Crystals that contain carbon compared by mean nearest-neighbour distance, Debye temperature and Poisson's ratio

The table below lists 9 crystals that contain carbon with their mean nearest-neighbour distance, Debye temperature and Poisson's ratio, all calculated with r2SCAN in VASP.

| crystal | structure | mean nearest-neighbour distance (Å) | elastic Debye temperature (K) | Poisson's ratio |
|---|---|---|---|---|
| HfWC | P3m1 | 2.19 | 406.35 | 0.28 |
| NbC | WC type | 2.27 | 524.75 | 0.35 |
| Hf3MoC4 | Pm-3m | 2.28 | 587.94 | 0.21 |
| ZrNbCN | P4/mmm | 2.26 | 718.22 | 0.23 |
| GeC | wurtzite | 1.98 | 752.27 | 0.17 |
| HfV3C4 | Pm-3m | 2.15 | 775.98 | 0.21 |
| Si2SnC3 | P6_3mc | 1.92 | 781.81 | 0.19 |
| Ti3TaC4 | Pm-3m | 2.19 | 793.49 | 0.21 |
| SiC | rock salt | 2.02 | 1260.94 | 0.14 |

There is a tendency for a higher Poisson's ratio to come with a lower Debye temperature, with some exceptions. The trend does not hold for Ti3TaC4 and GeC. The Poisson's ratio is 0.21 for Ti3TaC4 and 0.17 for GeC, while the Debye temperature is 793.49 K for Ti3TaC4, which is higher than the 752.27 K of GeC. The highest Poisson's ratio in the table belongs to NbC (0.35), and the lowest to SiC (0.14).